**Calculated band gap, density and volume per atom for crystals that contain lithium**

We calculated band gap, density and volume per atom for 6 crystals that contain lithium with PW91 in VASP 6.6.1, and the results are collected in the table below.

| crystal | band gap (eV) | density (g/cm³) | volume per atom (Å³) |
|---|---|---|---|
| Li2Se (antifluorite) | 2.990 | 2.83 | 18.1 |
| LiF (rock salt) | 8.900 | 2.58 | 8.4 |
| LiGa2Rh (Heusler) | 0.000 | 7.34 | 14.1 |
| LiGaS2 (I-42d) | 2.918 | 2.86 | 20.5 |
| Li2NbF6 (P-31m) | 0.000 | 3.59 | 11.3 |
| Li5BrCl4 (I4/mmm) | 5.647 | 2.39 | 17.8 |

Sorting by band gap mostly sorts by density in reverse: crystals with a larger band gap generally show a lower density. LiF goes against this: its band gap is larger than that of Li5BrCl4 (8.900 eV against 5.647 eV), yet its density is higher (2.58 g/cm³ against 2.39 g/cm³).